Calculated formation energy, density and mean nearest-neighbour distance of crystals that contain lanthanum

For 17 crystals that contain lanthanum, the table gives the formation energy, density and mean nearest-neighbour distance as calculated with SevenNet-0 in SevenNet 0.13.0. The mean atomic mass is not a result of the calculations but follows directly from the formula.

| crystal | formation energy (eV/atom) | mean atomic mass (u) | density (g/cm³) | mean nearest-neighbour distance (Å) |
|---|---|---|---|---|
| LaAuTe2 (R-3m) | −0.85 | 148 | 8.2 | 3.059 |
| LaPt2 (cubic Laves) | −1.09 | 176 | 14.5 | 2.940 |
| LaAl3Cu (I4mm) | −0.50 | 57 | 4.8 | 2.605 |
| LaCuSeO (P4/nmm) | −2.05 | 74 | 6.7 | 2.453 |
| LiLaO2 (P3m1) | −2.73 | 44 | 4.4 | 2.269 |
| LaIn4Bi3O12 (Pm) | −1.69 | 71 | 8.2 | 2.218 |
| RbLaHf2O6 (Amm2) | −3.31 | 68 | 7.9 | 2.206 |
| LaSc2AlO6 (P4/mmm) | −2.56 | 35 | 4.3 | 2.193 |
| SrLiLaNb3O9 (P3m1) | −2.68 | 44 | 5.4 | 2.140 |
| KLaRu2O6 (P4/mmm) | −1.72 | 48 | 6.3 | 2.136 |
| KLaTi2O6 (P4/mmm) | −3.09 | 37 | 5.0 | 2.124 |
| LaYTi2O6 (P4/mmm) | −3.11 | 42 | 5.8 | 2.120 |
| La2TiRuO6 (P4/mmm) | −2.66 | 52 | 6.9 | 2.117 |
| La2LuAlO6 (P4/mmm) | −3.24 | 58 | 7.3 | 2.106 |
| NaCa2LaTi4O12 (P-42m) | −3.12 | 31 | 4.5 | 2.068 |
| LaYGa2O6 (R32) | −2.68 | 46 | 6.5 | 2.060 |
| K2La2SiC3O12 (Pm) | −2.27 | 31 | 3.5 | 1.618 |

In most cases, where the mean atomic mass is higher, the density is higher too. Compare LaAl3Cu and LaYTi2O6: the first has the higher mean atomic mass, 57 u against 42 u, but its density is lower, 4.8 g/cm³ against 5.8 g/cm³. In LaAl3Cu the atoms weigh more on average than in LaYTi2O6, yet LaAl3Cu is less dense. The reason is the larger volume per atom, 19.80 Å³ as against 12.08 Å³.